Calculated values, LAK in VASP: minimum direct gaps for 14 crystals of space group I-4m2 that contain oxygen, one row per crystal. The structures are not relaxed at this level. I took them from a PBE relaxation done beforehand. The mean atomic mass is fixed by the formula, so it is not part of the calculated results.

```
crystal,minimum direct gap (eV),mean atomic mass (u)
LuTaO4,3.70,69.99
La3Ge2N3O4,1.59,55.67
YTaO4,3.71,55.64
La3Ti2N3O4,1.64,51.54
Zn2CdO3,0.71,48.53
ScTaO4,3.68,48.32
TaAlO4,3.17,45.32
ZrHfSiGeO8,5.65,41.54
La2Ti3ZnO10,2.97,40.42
HfSi2SnO8,3.64,40.11
ZrHfSi2O8,5.63,37.82
HfSi2GeO8,2.12,36.27
GeO2,4.01,34.88
HfTiSi2O8,3.10,34.21
```

I find no clear relation between the minimum direct gap and the mean atomic mass in this table. ZrHfSiGeO8 has the largest minimum direct gap in the table (5.65 eV), and Zn2CdO3 has the smallest minimum direct gap (0.71 eV).